**Results for crystals of space group P-3m1 that contain tellurium: volume per atom, minimum optical phonon frequency and maximum zone-centre phonon frequency without LO shift**

We calculated the volume per atom, minimum optical phonon frequency and maximum zone-centre phonon frequency without LO shift of 15 crystals of space group P-3m1 that contain tellurium with MACE-MPA-0, using MACE. The values are collected below. Mean atomic masses come directly from the formulas, not from the calculations.

| crystal | volume per atom (Å³) | min. optical phonon at Γ (cm⁻¹) | max. phonon at Γ, no LO shift (cm⁻¹) | mean atomic mass (u) |
|---|---|---|---|---|
| VMoTe2 | 21.6 | -84 | 162.00 | 100.52 |
| Sr2NbBiTe6 | 37.3 | -52 | 139.07 | 124.27 |
| MgSnPb4Te6 | 33.5 | 24 | 198.20 | 144.78 |
| CdPb2Te3 | 33.0 | 33 | 125.30 | 151.60 |
| Mn3CdTe4 | 25.8 | 38 | 153.18 | 98.45 |
| Bi2SbTe2S | 30.1 | 38 | 133.16 | 137.83 |
| HgPt2Te3 | 26.2 | 45 | 179.03 | 162.26 |
| In3Te2S | 28.3 | 51 | 109.03 | 105.29 |
| Mg3Te2S | 23.6 | 57 | 267.03 | 60.03 |
| Y2PTe2Se | 25.8 | 58 | 202.53 | 90.49 |
| Sr2CaTe3 | 36.2 | 61 | 188.53 | 99.69 |
| LiSbTe2 | 28.7 | 67 | 198.85 | 95.97 |
| W2TeO9 | 14.2 | 73 | 960.00 | 53.27 |
| NbAlTe2 | 24.2 | 89 | 204.86 | 93.77 |
| MnFeTe2 | 20.8 | 97 | 158.76 | 91.50 |

The mean atomic mass mostly follows the volume per atom. A crystal whose volume per atom is larger usually also has a higher mean atomic mass. An exception appears with Sr2CaTe3, whose volume per atom of 36.2 Å³ exceeds that of HgPt2Te3 (26.2 Å³). Its mean atomic mass, 99.69 u, is nevertheless lower than that of HgPt2Te3, 162.26 u. Negative values here are imaginary frequencies rather than real ones, and they indicate that the structure is unstable in this form.